This table reports calculated substitution energy and maximum gap near the Fermi level for 15 antimony-doped crystals. The calculations were made with PBEsol in VASP 6.6.1.

```
crystal    crystal structure                                                                 defect  substitution energy (eV)  max. gap near the Fermi level (eV)
Si2GeSnO8               Immm                                             Sb-doped, cell of 48 atoms                       2.4                               2.066
Pt3Se5S                    –                                      Sb-doped, sheet, cell of 36 atoms                       1.1                               1.093
SiGe2                   P3m1                                             Sb-doped, cell of 36 atoms                       0.9                               0.308
Mg5ZnO6                 Cmmm                                             Sb-doped, cell of 24 atoms                       7.6                               1.485
Ga5As3P2                 R3m                                             Sb-doped, cell of 40 atoms                       0.8                               0.601
TiSiC2                   R3m     Sb-doped, −1% biaxial strain in the (0001) plane, cell of 64 atoms                       2.6                               1.175
CdTe                    Imm2      Sb-doped, +1% biaxial strain in the (110) plane, cell of 32 atoms                       1.5                               0.457
SrTiO3      cubic perovskite                                             Sb-doped, cell of 35 atoms                       6.0                               2.278
ZnCd2Te3                Imm2                                             Sb-doped, cell of 30 atoms                       2.3                               0.949
Si2Ge3                   R3m                                             Sb-doped, cell of 30 atoms                       1.0                               0.232
Zn3CdSO3                  Pm    Sb-doped, +1.5% biaxial strain in the (001) plane, cell of 32 atoms                       0.9                               0.926
CsGeBr3                  R3m                                             Sb-doped, cell of 35 atoms                       1.1                               0.257
HfSiC2                Cmc2_1  Sb-doped, +1.5% biaxial strain in the (10-10) plane, cell of 32 atoms                       2.3                               0.848
Ga5BAs6                 Pmm2                                             Sb-doped, cell of 24 atoms                       0.7                               0.247
Si6Ge                     Cm                                             Sb-doped, cell of 28 atoms                       0.9                               0.344
```

As a tendency, the substitution energy and the maximum gap near the Fermi level rise together: the crystals whose substitution energy is higher are mostly those whose maximum gap near the Fermi level is larger. The tendency does not hold for Sb-doped Si2Ge3 and Sb-doped Ga5As3P2. The substitution energy is 1.0 eV for Sb-doped Si2Ge3 and 0.8 eV for Sb-doped Ga5As3P2, so it is higher for Sb-doped Si2Ge3, whereas the maximum gap near the Fermi level of Sb-doped Si2Ge3 (0.232 eV) is smaller than that of Sb-doped Ga5As3P2 (0.601 eV). Another case I found runs against the trend as well. For Sb-doped CsGeBr3 the substitution energy is 1.1 eV and for Sb-doped Zn3CdSO3 it is 0.9 eV, so Sb-doped CsGeBr3 has the higher substitution energy. Even so, the maximum gap near the Fermi level of Sb-doped CsGeBr3, 0.257 eV, is smaller than that of Sb-doped Zn3CdSO3, 0.926 eV.

The defect energies are for neutral defects, with atoms exchanged with the pure elements.